For 9 crystals of space group P-6m2, the table gives the mean nearest-neighbour distance and density as PBEsol calculations in the unnamed code yield them. The mean atomic mass in the table follows from the formula and not from the calculations.

```
crystal,mean nearest-neighbour distance (Å),mean atomic mass (u),density (g/cm³)
NiRu11,2.604,98,12.34
ScZn2Te3Cl,2.738,85,6.06
Mg7Cd,3.128,35,2.68
Co2SeS,2.334,57,7.36
TiAlWC,2.267,68,8.52
CuIr3,2.647,160,19.57
YSc2AlO6,2.013,30,4.13
HfGeO4,1.783,53,3.46
La2BeAs2Te,2.566,94,4.76
```

As a rule, the crystals with the higher density also show the higher mean atomic mass. One exception involves Co2SeS and La2BeAs2Te. Although Co2SeS has the higher density, with 7.36 g/cm³ against 4.76 g/cm³, its mean atomic mass of 57 u is lower than that of La2BeAs2Te, 94 u. The volume per atom explains why La2BeAs2Te is less dense than Co2SeS although its atoms are heavier: 32.8 Å³ for La2BeAs2Te, against 12.9 Å³ for Co2SeS.